The work function and density of states near the Fermi level shown for these 10 films with (001) faces are calculated values, obtained with rev-vdW-DF2 in CP2K 2026.2. The structures themselves come from an earlier relaxation with PBEsol.

```
crystal          crystal structure    film  work function (eV)  DOS within 0.2 eV of the Fermi level (states/eV per atom)
LiAlSi(001)                 P4/nmm  13.2 Å               3.384                                                        0.2
HfTa2C3(001)                  Cmcm   6.7 Å               3.598                                                        0.2
Ti2N(001)                 I4_1/amd   8.8 Å               3.722                                                        0.6
Ti4ZnAs4Se(001)             I4/mmm   7.6 Å               4.110                                                        0.9
MoGe2(001)                    Pnma  17.1 Å               4.128                                                        0.3
TiSi(001)                     Pnma   9.9 Å               4.254                                                        0.8
IrSn4(001)                    Ccce  12.6 Å               4.369                                                        0.6
YP(001)                  rock salt  14.0 Å               4.408                                                        0.1
Ag(001)                        fcc  10.1 Å               4.486                                                        0.2
Ta2NbSi6(001)                 C222   6.6 Å               4.549                                                        0.8
```

YP(001) has the lowest density of states near the Fermi level in the set, 0.1 states/eV per atom, while that of Ti4ZnAs4Se(001) is the highest, at 0.9 states/eV per atom. Knowing the work function of a crystal here says little about its density of states near the Fermi level.